## Computed mean nearest-neighbour distance and surface energy of films with (11-20) faces that contain sulfur

The table below lists mean nearest-neighbour distance and surface energy for 13 films with (11-20) faces that contain sulfur. These are calculated values, obtained with PET-MAD-S 1.6 using UPET.

<table>
<tr><th>crystal</th><th>crystal structure</th><th>film</th><th>mean nearest-neighbour distance (Å)</th><th>surface energy (J/m²)</th></tr>
<tr><td>MgZn2CdS4(11-20)</td><td>P3m1</td><td>5.9 Å</td><td>2.3188</td><td>0.52</td></tr>
<tr><td>Cd5Te2Se2S(11-20)</td><td>R3m</td><td>6.7 Å</td><td>2.6272</td><td>0.34</td></tr>
<tr><td>Ga2CS(11-20)</td><td>R3m</td><td>3.5 Å</td><td>1.9741</td><td>0.85</td></tr>
<tr><td>Zn5Se2S3(11-20)</td><td>R3m</td><td>7.9 Å</td><td>2.3012</td><td>0.45</td></tr>
<tr><td>HgS(11-20)</td><td>wurtzite</td><td>8.3 Å</td><td>2.4718</td><td>0.20</td></tr>
<tr><td>SnPbSeS(11-20)</td><td>R3m</td><td>8.5 Å</td><td>2.6884</td><td>0.19</td></tr>
<tr><td>Sn2PbS3(11-20)</td><td>P-3m1</td><td>6.1 Å</td><td>2.6693</td><td>0.51</td></tr>
<tr><td>CdHgSeS(11-20)</td><td>P3m1</td><td>6.4 Å</td><td>2.4963</td><td>0.29</td></tr>
<tr><td>MgZn3S4(11-20)</td><td>P3m1</td><td>3.8 Å</td><td>2.2657</td><td>0.45</td></tr>
<tr><td>Zn3Cd2SeS4(11-20)</td><td>R3m</td><td>4.0 Å</td><td>2.3252</td><td>0.37</td></tr>
<tr><td>Zn2TeS(11-20)</td><td>P3m1</td><td>4.0 Å</td><td>2.3369</td><td>0.24</td></tr>
<tr><td>Pb5SeS4(11-20)</td><td>R-3m</td><td>4.3 Å</td><td>2.7178</td><td>0.22</td></tr>
<tr><td>MgZnSeS(11-20)</td><td>P3m1</td><td>4.0 Å</td><td>2.3188</td><td>0.38</td></tr>
</table>

The largest mean nearest-neighbour distance in the table belongs to Pb5SeS4(11-20) (2.7178 Å), and the smallest to Ga2CS(11-20) (1.9741 Å). The surface energy and the mean nearest-neighbour distance broadly run in opposite directions here. A higher surface energy usually means a smaller mean nearest-neighbour distance, though not in every case. Sn2PbS3(11-20) goes against this. Its surface energy is higher than that of Zn3Cd2SeS4(11-20) (0.51 J/m² against 0.37 J/m²), yet its mean nearest-neighbour distance is larger (2.6693 Å against 2.3252 Å).